Ran 6 crystals of space group R-3m in SIESTA with AM05. The table lists the resulting Fermi velocities. Structures were relaxed beforehand with a different method, PBEsol. Mean atomic mass here is a formula value, not an output of the runs.

```
crystal,mean atomic mass (u),mean Fermi velocity (×10⁵ m/s)
TaCrC2,64.2,3.5
TaWC2,97.2,7.9
ScNbC2,40.5,5.3
TiCrC2,31.0,2.9
Cu2PI,71.2,6.6
TaMoC2,75.2,6.2
```

TaWC2 has the highest Fermi velocity in the table, 7.9 ×10⁵ m/s. TiCrC2 has the lowest, 2.9 ×10⁵ m/s. Sorting by Fermi velocity roughly sorts by mean atomic mass too. A higher Fermi velocity mostly goes with a higher mean atomic mass. ScNbC2 and TaCrC2 go against this. Fermi velocity: 5.3 ×10⁵ m/s for ScNbC2, 3.5 ×10⁵ m/s for TaCrC2. Mean atomic mass: 40.5 u for ScNbC2, 64.2 u for TaCrC2. So ScNbC2 has the higher Fermi velocity but the lower mean atomic mass.